Minimum direct gaps for crystals that contain molybdenum

This table collects calculated minimum direct gaps for 8 crystals that contain molybdenum, obtained with LDA+SOC as implemented in GPAW 26.7.0. All calculations use structures relaxed beforehand with PBE+D3(BJ). No calculation is needed for the mean atomic mass, which is determined by the formula.

```
crystal           mean atomic mass (u)  minimum direct gap (eV)
MoSeS (R3m)                      68.99                     1.56
Mo2Te3Se (P3m1)                 108.95                     0.79
MoSe2 (P6_3/mmc)                 84.63                     1.39
MoS2 (R3m)                       53.36                     1.68
WMoSeS3 (P3m1)                   75.82                     0.92
MoSe2 (R3m)                      84.63                     1.41
MoTeSe (P-6m2)                  100.84                     0.57
MoTeS (R3m)                      85.20                     1.37
```

Crystals with a larger minimum direct gap mostly have a lower mean atomic mass. This does not hold for MoSe2 (P6_3/mmc) and WMoSeS3. The minimum direct gap of MoSe2 (P6_3/mmc) is larger (1.39 eV against 0.92 eV), while its mean atomic mass is higher (84.63 u against 75.82 u). The 3 crystals that contain tellurium have a mean minimum direct gap of 0.91 eV, while the others average 1.39 eV.